Crystals with the wurtzite structure: computed entropy at 298 K and c-axis phonon-limited electron mobility at 300 K

Below you find the entropy at 298 K and c-axis phonon-limited electron mobility at 300 K for 9 crystals with the wurtzite structure. The numbers are calculated values. We used PBEsol in Quantum ESPRESSO. Mobilities combine HSE06 bands (VASP) with GGA electron–phonon couplings (Quantum ESPRESSO).

```
crystal,entropy at 298 K (J/(K·mol of atoms)),c-axis phonon-limited electron mobility at 300 K (cm²/(V s))
MgS,26.1,158.5
AlSb,33.5,162.7
CdS,36.6,369.6
ZnS,29.4,473.2
CdSe,43.4,704.0
ZnSe,36.4,821.3
CdTe,47.7,1330.0
SiC,8.6,2154.0
BN,3.4,2895.8
```

Of all crystals here, CdTe has the highest entropy at 298 K: 47.7 J/(K·mol of atoms). BN has the lowest entropy at 298 K: 3.4 J/(K·mol of atoms). Sort the crystals by the c-axis phonon-limited electron mobility at 300 K, and the entropy at 298 K shows no clear pattern. In the series CdS 36.6 J/(K·mol of atoms), CdSe 43.4 J/(K·mol of atoms), CdTe 47.7 J/(K·mol of atoms), one element moves down its group. The entropy at 298 K goes up every time.